Lattice parameter c, mean nearest-neighbour distance and band gap of crystals of space group I-4 that contain nitrogen

For 14 crystals of space group I-4 that contain nitrogen, we compute the lattice parameter c, mean nearest-neighbour distance and band gap with PBE, using Quantum ESPRESSO 7.5, and collect the results in the table below.

```
crystal    c (Å)  mean nearest-neighbour distance (Å)  band gap (eV)
Si5GeN8     6.59                               1.7591           3.55
HfSi5N8     6.65                               1.7678           3.34
Ti5SiN8     6.97                               1.8583           1.14
TiSi4GeN8   6.67                               1.7743           2.59
HfSi4GeN8   6.69                               1.7780           2.35
ZrSi4GeN8   6.68                               1.7783           2.29
TiSi5N8     6.60                               1.7629           2.67
AlNO4       6.51                               1.4506           5.71
Si4GePbN8   6.92                               1.7801           1.66
ScAl2InN4   9.15                               1.9730           2.45
ZrSi5N8     6.66                               1.7683           3.29
SiGe5N8     6.77                               1.8205           1.99
Hf5GeN8     6.65                               1.9859           1.81
Mg2SiSnN4   8.89                               1.8975           2.04
```

The lattice parameter c ranges from 6.51 Å for AlNO4 up to 9.15 Å for ScAl2InN4. The lattice parameter c and the mean nearest-neighbour distance mostly rise together: a larger lattice parameter c usually comes with a larger mean nearest-neighbour distance. Si4GePbN8 does not follow this trend. Its lattice parameter c is larger than that of Hf5GeN8 (6.92 Å against 6.65 Å), but its mean nearest-neighbour distance is smaller (1.7801 Å against 1.9859 Å). We see a steady rise of the lattice parameter c along TiSi4GeN8 6.67 Å, ZrSi4GeN8 6.68 Å, HfSi4GeN8 6.69 Å, where each step swaps one element for the next heavier member of its group.

The band gaps here come from PBE, which usually underestimates them relative to measurement.